Here are transverse speed of sound and shear modulus of 14 crystals of three elements. Every number comes from a GFN1-xTB calculation in tblite.

```
crystal    structure  transverse speed of sound (km/s)  shear modulus (GPa)
Cu2ICl          R-3m                             2.050                 24.6
Si2Ge2Sn         R3m                             2.518                 27.1
Al8As7P         P3m1                             2.800                 29.1
Al4As3P           Pc                             2.957                 30.6
Si2Ge3Sn       I-4m2                             2.667                 31.5
Si2GeSn         P31m                             2.778                 32.0
Si3Ge5Sn2       Imm2                             2.646                 32.2
Ga5As4N         Imm2                             2.515                 32.6
ScGa5N6           Cm                             2.744                 40.3
Si6SnC            Pm                             3.702                 42.6
IrRu3O8         Cmmm                             2.913                 67.6
HfSi3C4         Amm2                             3.817                 75.4
AlB3P4         P-4m2                             5.524                 82.1
Ti3CN2          Immm                             4.676                118.0
```

There is a positive tendency between shear modulus and transverse speed of sound. Where the shear modulus is higher, the transverse speed of sound is mostly higher too. Compare Ga5As4N with Al8As7P: shear modulus 32.6 GPa against 29.1 GPa, so Ga5As4N has the higher shear modulus. Its transverse speed of sound, 2.515 km/s, is still lower than the 2.800 km/s of Al8As7P. Mean shear modulus: 78.7 GPa for the 3 crystals that contain carbon, 39.1 GPa for the remaining ones.